Consider the 14 crystals of space group I4/mmm in the table below, whose density of states near the Fermi level and formation energy have been obtained from PBE calculations run in Quantum ESPRESSO. The mean atomic mass in the table is not a result of the calculations but follows directly from the formula.

\begin{tabular}{lrrr}
\hline
crystal & DOS within 0.2 eV of the Fermi level (states/eV per atom) & formation energy (eV/atom) & mean atomic mass (u) \\
\hline
Hf4N3 & 0.4 & -1.49 & 108.00 \\
BaRu2As2 & 0.4 & -0.67 & 97.86 \\
Au2BC2 & 0.2 & 1.13 & 85.75 \\
HfMo2Si2 & 1.0 & -0.30 & 85.31 \\
Ni3Pd2 & 1.6 & 0.03 & 77.78 \\
Hf2TiN3 & 0.3 & -1.72 & 74.48 \\
CaAg2P2 & 0.4 & -0.40 & 63.55 \\
Ni5Cu3 & 1.3 & 0.05 & 60.51 \\
CaMn2Ge2 & 0.6 & -0.34 & 59.04 \\
MnNi4 & 1.4 & 0.01 & 57.94 \\
YNi2Si2 & 0.6 & -0.85 & 52.49 \\
Co2NiSi6 & 0.3 & -0.45 & 38.34 \\
CaN2 & 0.5 & -0.51 & 22.70 \\
Li2BC2 & 0.3 & 0.69 & 9.74 \\
\hline
\end{tabular}

The density of states near the Fermi level ranges from 0.2 states/eV per atom for Au2BC2 up to 1.6 states/eV per atom for Ni3Pd2. In this set of crystals, knowing the formation energy tells us little about the density of states near the Fermi level. For the 5 crystals that contain nickel, the density of states near the Fermi level averages 1.0 states/eV per atom, whereas the remaining crystals have a mean of 0.5 states/eV per atom.